With UPET, the minimum optical phonon frequency and mean nearest-neighbour distance were computed at the PET-OMAD-S level for 16 crystals of three elements, which are collected in the following table.

| crystal | structure | min. optical phonon at Γ (cm⁻¹) | mean nearest-neighbour distance (Å) |
|---|---|---|---|
| NbSiN2 | I4_1/amd | -418.53 | 1.9233 |
| MoGeC2 | P3m1 | 51.18 | 1.9787 |
| Ga3AlAs4 | P3m1 | 44.87 | 2.4520 |
| CsCaH3 | cubic perovskite | 112.41 | 2.4575 |
| LiAlCu2 | Heusler | 128.88 | 2.5181 |
| Al2RhIr | P4/mmm | 122.77 | 2.5808 |
| Rb2TiCl6 | Fm-3m | 40.49 | 2.5961 |
| Cu5AuSn2 | Amm2 | 61.19 | 2.6284 |
| TiInCu2 | Heusler | 135.47 | 2.6688 |
| Li2AgGe | F-43m | 141.25 | 2.6755 |
| InPt2Sb | Pmn2_1 | 63.35 | 2.6930 |
| TiTaAl4 | Amm2 | 164.67 | 2.7038 |
| PtIrW2 | Pmm2 | 89.33 | 2.7307 |
| HgCdTe2 | R3m | 15.35 | 2.8162 |
| NaYSe2 | R-3m | 117.51 | 2.8855 |
| CdPb2Te3 | P-3m1 | 47.87 | 3.1130 |

From these values, no systematic dependence of the minimum optical phonon frequency on the mean nearest-neighbour distance can be identified. In the phonon table, imaginary frequencies are listed as negative values. A negative entry indicates that the structure is not stable in this form.